Table 1 gives calculated values of formation energy and volume per atom for 9 crystals of three elements. The calculations used PBE and were run in the unnamed code. Unlike the other columns, the mean atomic mass comes from the formula alone.

```
crystal            mean atomic mass (u)  formation energy (eV/atom)  volume per atom (Å³)
LiAu2Sb2 (I4/mmm)                128.88                      -0.080                25.740
CaAg4Bi2 (R-3m)                  127.07                      -0.188                23.831
KNaSi7 (P3m1)                     28.74                       0.228                20.186
Zn4Se3S (Pm-3m)                   66.31                      -0.409                18.685
Pd8PI (P-4)                      100.92                      -0.171                16.573
TaNbSi4 (F222)                    64.37                      -0.490                14.796
Sc2CN (R-3m)                      28.98                      -1.029                12.156
TaNbO4 (Cmmm)                     56.31                      -2.544                12.001
Hf2MoN3 (I4/mmm)                  82.49                      -1.176                11.330
```

LiAu2Sb2 shows the largest volume per atom in the table, with 25.740 Å³. Hf2MoN3 lies at the other end, with 11.330 Å³. In most cases, a larger volume per atom goes with a higher formation energy. LiAu2Sb2 runs against this tendency when compared with KNaSi7. Its volume per atom is larger, with 25.740 Å³ as opposed to 20.186 Å³. Its formation energy, however, is lower, with -0.080 eV/atom as opposed to 0.228 eV/atom. The volume per atom is almost identical for Sc2CN (12.156 Å³) and TaNbO4 (12.001 Å³). The formation energy, by contrast, is -1.029 eV/atom for Sc2CN and -2.544 eV/atom for TaNbO4. Calculated with PBE, volumes are usually a little too large. Densities come out slightly too low in consequence.